**Crystals of space group P-43m that contain antimony: lattice parameter a and density**

The values below are calculated, not measured. They give the lattice parameter a and density of 11 crystals of space group P-43m that contain antimony, from WC runs in SIESTA 5.4.2. The mean atomic mass comes from the formula alone, not from the calculations.

| crystal | mean atomic mass (u) | a (Å) | density (g/cm³) |
|---|---|---|---|
| Mg3SbAsP4 | 44 | 6.019 | 3.00 |
| Mg3Sb2P4 | 49 | 6.141 | 3.16 |
| Al4Sb3P | 63 | 6.012 | 3.85 |
| Al3GaSb4 | 80 | 6.182 | 4.48 |
| Ga4Sb3P | 84 | 5.988 | 5.22 |
| Al3InSb4 | 85 | 6.276 | 4.59 |
| In4SbAs3 | 101 | 6.236 | 5.52 |
| Ga3InSb4 | 101 | 6.259 | 5.49 |
| AlIn3Sb4 | 107 | 6.457 | 5.30 |
| In4Sb3As | 112 | 6.450 | 5.57 |
| GaIn3Sb4 | 113 | 6.457 | 5.56 |

The lattice parameter a averages 6.040 Å over the 4 crystals that contain phosphorus. Over the other crystals it averages 6.331 Å. In most cases, a crystal with a larger lattice parameter a also has a higher mean atomic mass. This is a tendency, not a law. Among the departures from this tendency is Mg3Sb2P4. Its lattice parameter a of 6.141 Å exceeds the 5.988 Å of Ga4Sb3P, whereas its mean atomic mass (49 u) is lower than the 84 u found for Ga4Sb3P.